Computed refractive index at 589 nm, onset of strong absorption and extinction coefficient at 589 nm of selected crystals of space group P4mm

In the table, calculated values of the refractive index at 589 nm, onset of strong absorption and extinction coefficient at 589 nm are given for 6 crystals of space group P4mm. The calculations were performed with VASP 6.6.1 at the PBEsol level.

| crystal | refractive index at 589 nm | onset of absorption above 10 per μm (eV) | extinction coefficient at 589 nm |
|---|---|---|---|
| NaNbO3 | 2.600 | 3.40 | 0.000 |
| LiNbO3 | 2.398 | 3.69 | 0.000 |
| BaTi2PbO6 | 3.015 | 2.92 | 0.003 |
| BaTiO3 | 2.877 | 2.72 | 0.019 |
| TiSnO3 | 3.293 | 2.38 | 0.055 |
| AgNbO3 | 3.013 | 2.60 | 0.159 |

Crystals with a higher extinction coefficient at 589 nm tend to have a lower onset of strong absorption. Not every pair fits. For AgNbO3 the extinction coefficient at 589 nm is 0.159 and the onset of strong absorption is 2.60 eV. For TiSnO3 they are 0.055 and 2.38 eV. The onset of strong absorption of AgNbO3 is higher, although its extinction coefficient at 589 nm is higher.